**Data memo: effective electron mass, band gap and mean nearest-neighbour distance of crystals that contain germanium**

This table collects effective electron mass, band gap and mean nearest-neighbour distance for 8 crystals that contain germanium, all obtained from r2SCAN calculations in the unnamed code.

```
crystal             structure  electron mass (mₑ)  band gap (eV)  mean nearest-neighbour distance (Å)
CsGeBr3      cubic perovskite                0.13           0.75                               3.0093
SiGe5N8                   I-4                0.26           2.79                               1.8035
Si5GeN8                    Pm                0.44           4.68                               1.7367
GeSnO4                     Pc                0.47           3.26                               1.8107
MgGeS3                    R-3                0.53           1.23                               2.4169
ZrSi4GeO12               C222                0.60           5.33                               1.6369
HfSi4Ge3O16                P1                0.61           5.23                               1.6638
TiMnRhGe                F-43m                3.03           0.40                               2.5729
```

ZrSi4GeO12 has the largest band gap in the table, 5.33 eV, and TiMnRhGe the smallest, 0.40 eV. As a rule, the mean nearest-neighbour distance is smaller for the crystals whose band gap is larger. Compare CsGeBr3 and TiMnRhGe. The band gap is 0.75 eV for CsGeBr3 and 0.40 eV for TiMnRhGe, and the mean nearest-neighbour distance is 3.0093 Å for CsGeBr3 and 2.5729 Å for TiMnRhGe. The crystal with the larger band gap thus has the larger mean nearest-neighbour distance, against the tendency.

Some of these crystals exist only on paper, and calculations of this kind do not show which ones can be made.